## Work function and mean nearest-neighbour distance of films that contain silicon

Here we have 11 films that contain silicon, and for each one the table lists the work function and mean nearest-neighbour distance, all calculated with PBE in the unnamed plane-wave code.

```
crystal           crystal structure    film  work function (eV)  mean nearest-neighbour distance (Å)
WSi3C4(11-20)                  P3m1   4.7 Å                4.77                               1.8380
Si5C3(11-20)                    R3m   6.4 Å                4.75                               1.8375
MoSiC2(11-20)                P6_3mc   4.7 Å                4.67                               1.8697
W3Si4Ge2(100)                  C2/m   8.0 Å                4.53                               2.5929
ZrNiRuSi2(100)                I-4m2   7.7 Å                4.49                               2.4131
Si2Ge3Sn6Pb(100)                 C2  19.9 Å                4.44                               2.6798
TiSi2(010)                     Immm   8.5 Å                4.35                               2.6098
NbSi2(100)                   I4/mmm   6.6 Å                4.34                               2.5566
ZrHfSi2(010)                 Pmc2_1  15.9 Å                3.86                               2.5825
Zr3RuW2Si3(010)                Amm2  12.2 Å                3.86                               2.5951
TiSi(010)                      Cmmm   4.2 Å                3.66                               2.6301
```

Nothing in the table has a work function above that of WSi3C4(11-20), 4.77 eV, or below that of TiSi(010), 3.66 eV. There's a trend here: go to a larger work function and the mean nearest-neighbour distance tends to be smaller. One exception is Si2Ge3Sn6Pb(100) against ZrHfSi2(010): Si2Ge3Sn6Pb(100) has the larger work function (4.44 eV against 3.86 eV), yet its mean nearest-neighbour distance is larger, 2.6798 Å against 2.5825 Å. A further pair goes against the trend. Comparing W3Si4Ge2(100) with NbSi2(100), the work function is 4.53 eV against 4.34 eV, so W3Si4Ge2(100) has the larger work function, while its mean nearest-neighbour distance comes out larger: 2.5929 Å against 2.5566 Å. Averaging the work function over the 3 crystals that contain carbon gives 4.73 eV. Over the others it gives 4.19 eV.